Maximum gap near the Fermi level and distance to the site's neighbours calculated for point defects in crystals that contain aluminium

For 15 point defects in crystals that contain aluminium, the maximum gap near the Fermi level and distance to the site's neighbours were calculated with PBEsol, using VASP. The results are given in the table below.

| crystal | crystal structure | defect | max. gap near the Fermi level (eV) | mean distance to neighbours (Å) |
|---|---|---|---|---|
| Al3Ga2InN6 | P3m1 | Si-doped, cell of 36 atoms | 1.061 | 2.3548 |
| YScAlN3 | P3m1 | Pb-doped, cell of 24 atoms | 0.480 | 2.2853 |
| AlGaInP3 | P3m1 | Si-doped, cell of 36 atoms | 0.955 | 2.3144 |
| Al5GaN6 | P31m | 5.56% O | 3.401 | 1.9592 |
| InAlN2 | R-3m | 14.3% Sn | 1.559 | 2.2924 |
| Al4SbAs3 | P-43m | Te-doped, cell of 32 atoms | 0.658 | 2.7178 |
| ScAlGaN3 | P3m1 | Hf-doped, cell of 24 atoms | 1.138 | 2.1854 |
| Al2O3 | R-3c | Lu-doped, cell of 40 atoms | 5.385 | 2.1474 |
| Al5Sb2As2P | Cm | Te-doped, cell of 30 atoms | 0.795 | 2.7187 |
| Al2GaInN4 | P-42m | 12.5% Zn | 1.647 | 2.0321 |
| GaAl3N4 | P3m1 | O-doped, +3% biaxial strain in the (0001) plane, cell of 32 atoms | 2.615 | 2.0185 |
| Al5InN6 | Cm | Pb-doped, cell of 24 atoms | 1.223 | 2.2616 |
| Al5GaAs6 | Pmm2 | Sn-doped, cell of 24 atoms | 0.439 | 2.6072 |
| ScAl2InN4 | I-4 | 12.5% Cd, −1% biaxial strain in the (001) plane | 1.905 | 2.2036 |
| TaAlO4 | Cmmm | Ti-doped, cell of 24 atoms | 1.804 | 1.9569 |

In most cases, a larger maximum gap near the Fermi level goes together with a smaller distance to the site's neighbours. Compare Lu-doped Al2O3 and Ti-doped TaAlO4: the maximum gap near the Fermi level is larger for Lu-doped Al2O3 (5.385 eV as opposed to 1.804 eV), yet the distance to the site's neighbours of Lu-doped Al2O3 is larger, at 2.1474 Å against 1.9569 Å.